Here the calculated electron affinity, band gap and ionisation energy are shown for 9 films that contain nitrogen. The values come from PBEsol calculations carried out in GPAW. The crystal structures used here were relaxed beforehand with PBE.

```
crystal,crystal structure,film,electron affinity (eV),band gap (eV),ionisation energy (eV)
InN(10-10),wurtzite,9.3 Å,4.851,0.4,5.275
Si2GeN4(010),P2_1/m,7.5 Å,4.920,0.9,5.859
GaInN2(100),Pmn2_1,10.2 Å,4.778,0.8,5.550
Ge3N4(0001),P6_3/m,4.7 Å,5.669,0.4,6.059
LiNO2(010),Imm2,12.9 Å,4.877,1.9,6.729
GaAlN2(10-10),R-3m,3.4 Å,4.949,0.3,5.224
BN(110),zinc blende,7.7 Å,4.271,2.4,6.623
AlN(10-10),wurtzite,10.8 Å,3.068,2.6,5.709
ScGaN2(010),Pmmn,9.0 Å,2.743,1.5,4.266
```

Looking at the band gap column, AlN(10-10) comes out on top with 2.6 eV and GaAlN2(10-10) at the bottom with 0.3 eV. In this table, a larger electron affinity mostly goes along with a smaller band gap. This does not hold for Si2GeN4(010) and InN(10-10). Although Si2GeN4(010) has the larger electron affinity of the two (4.920 eV against 4.851 eV), its band gap is larger, at 0.9 eV against 0.4 eV. The crystals LiNO2(010) and GaAlN2(10-10) have nearly the same electron affinity, 4.877 eV and 4.949 eV, but clearly different values of the band gap, 1.9 eV and 0.3 eV.